## Crystals of space group P3m1 that contain oxygen and their formation energy and mean nearest-neighbour distance

The formation energy and mean nearest-neighbour distance shown here for 12 crystals of space group P3m1 that contain oxygen were not measured but calculated, with PBEsol as implemented in VASP. Values of the mean atomic mass were taken from the chemical formula and did not come from the calculations. Whether all of these crystals could be prepared was not shown by the calculations, and several existed only in theory.

| crystal | formation energy (eV/atom) | mean nearest-neighbour distance (Å) | mean atomic mass (u) |
|---|---|---|---|
| LiGaO2 | −1.92 | 1.837 | 27.2 |
| K3NaTeSO8 | −1.68 | 1.928 | 30.6 |
| MgZnCu2O4 | −1.24 | 1.939 | 35.1 |
| ZnCoO2 | −1.04 | 1.948 | 39.1 |
| Zn2CuO3 | −1.13 | 1.957 | 40.4 |
| GdScO3 | −3.52 | 2.159 | 50.0 |
| La3ScO6 | −3.45 | 2.292 | 55.8 |
| MgCd3Sn2O6 | −1.23 | 2.163 | 57.9 |
| CdHgO2 | −0.63 | 2.215 | 86.2 |
| CoHgSeO | −0.28 | 2.188 | 88.6 |
| LaAgTeO | −1.52 | 2.427 | 97.6 |
| Zn3Hg3Te5O | −0.18 | 2.564 | 121.0 |

Of the crystals in the table, Zn3Hg3Te5O had the largest mean nearest-neighbour distance, at 2.564 Å, and LiGaO2 the smallest, at 1.837 Å. The mean atomic mass and the mean nearest-neighbour distance tended to rise together: where the mean atomic mass was higher, the mean nearest-neighbour distance was usually larger as well. An exception to this tendency was CoHgSeO: its mean atomic mass was higher than that of La3ScO6 (88.6 u against 55.8 u), yet its mean nearest-neighbour distance was smaller (2.188 Å against 2.292 Å).